## Maximum atomic spin moment, density of states near the Fermi level and degree of spin polarisation near the Fermi level in a set of crystals that contain iron

The table below lists the maximum atomic spin moment, density of states near the Fermi level and degree of spin polarisation near the Fermi level of 9 crystals that contain iron, calculated with RPBE in VASP. Prior to these calculations, the structures had been relaxed with PBEsol.

| crystal | max. spin moment of an atom (μB) | DOS within 0.2 eV of the Fermi level (states/eV per atom) | degree of spin polarisation (%) |
|---|---|---|---|
| FeNi6Pt (P4/mmm) | 2.84 | 1.21 | 65 |
| ScFe2 (cubic Laves) | 1.65 | 0.71 | 22 |
| Ti4FeCuIr2 (R-3m) | 1.20 | 0.73 | 32 |
| YFe2 (cubic Laves) | 1.80 | 0.97 | 3 |
| LuFe2 (cubic Laves) | 1.72 | 0.87 | 17 |
| Ti4FeNiIr2 (R-3m) | 1.26 | 0.79 | 21 |
| ZrFe2 (cubic Laves) | 1.82 | 0.77 | 18 |
| KBaFe4As4 (C2/m) | 1.40 | 0.72 | 20 |
| FeCo2Ni2 (C2/m) | 2.54 | 1.03 | 71 |

Of all crystals listed, FeNi6Pt shows the highest density of states near the Fermi level (1.21 states/eV per atom). At the other end of the range stands ScFe2, with 0.71 states/eV per atom. The data suggest that maximum atomic spin moment and density of states near the Fermi level are linked, in the sense that a higher density of states near the Fermi level is mostly found together with a larger maximum atomic spin moment. A counterexample is provided by ScFe2 and Ti4FeCuIr2. The former has the larger maximum atomic spin moment, 1.65 μB as opposed to 1.20 μB, but the lower density of states near the Fermi level, 0.71 states/eV per atom as opposed to 0.73 states/eV per atom. Averaged over the 3 crystals that contain nickel, the density of states near the Fermi level is 1.01 states/eV per atom. The average for the other crystals is 0.79 states/eV per atom. These calculations do not establish that each of the crystals can be prepared, and some have so far been described only on paper.